# Minimum direct gap and effective electron mass for a set of crystals of two elements

All values in the table are calculated. They cover the minimum direct gap and effective electron mass of 12 crystals of two elements and come from r2SCAN runs in VASP 6.6.1.

```
crystal               minimum direct gap (eV)  electron mass (mₑ)
P2O5 (Fdd2)                             6.426                 0.5
KBr (rock salt)                         5.068                 0.4
KN3 (P4/mmm)                            4.051                 0.7
CaS (rock salt)                         3.647                 0.4
Nb2O5 (Pmmn)                            3.375                 0.7
Ga2O3 (Ia-3)                            3.278                 0.3
Ga2O3 (Pna2_1)                          3.137                 0.3
Na2Se (antifluorite)                    2.689                 0.3
Ge3N4 (Fd-3m)                           2.684                 0.4
Li3P (P6_3/mmc)                         2.518                 0.3
Si7Ge3 (R3m)                            1.460                 0.3
GeS2 (P6_222)                           1.302                 0.2
```

Of these crystals, P2O5 has the largest minimum direct gap, at 6.426 eV, whilst GeS2 has the smallest minimum direct gap, at 1.302 eV. On the whole, the effective electron mass is larger where the minimum direct gap is larger. The tendency does not hold for KBr against Nb2O5: the minimum direct gap is larger for KBr (5.068 eV against 3.375 eV), whereas its effective electron mass is smaller (0.4 mₑ against 0.7 mₑ).